Screening of crystals that contain platinum: densities of states near the Fermi level

The table below lists the densities of states near the Fermi level of 12 crystals that contain platinum, calculated with WC in SIESTA. All structures were first relaxed using PBEsol, and the present calculations were performed on these relaxed structures. The mean atomic mass requires no calculation of the kind reported here, since it is fixed by the chemical formula.

```
crystal	structure	mean atomic mass (u)	DOS within 0.2 eV of the Fermi level (states/eV per atom)
Al4Ni3Pt	P4/mmm	60	0.41
Ni2Pd3PtSi3	Amm2	80	0.22
Pd2Pt3	C2/m	160	1.83
Al5CoNi2Pt2	C2/m	70	0.42
Zr4ZnPt	C2/m	104	0.70
Pt4SiGe	C2/m	147	0.25
Cu4Pt	Immm	90	0.35
GaPt2Sb	Pmn2_1	145	0.26
Ti2AuPt	P4/mmm	122	1.20
Pt2SiGe	Pmc2_1	123	0.24
Fe2Ni3Pt3	Pmmm	109	0.80
TaPtSi2	Pmn2_1	108	0.64
```

No clear relation between mean atomic mass and density of states near the Fermi level is apparent in this table. With mean atomic mass values of 122 u and 123 u, Ti2AuPt and Pt2SiGe are almost indistinguishable in this respect, whereas their density of states near the Fermi level values, 1.20 states/eV per atom and 0.24 states/eV per atom, are clearly distinct.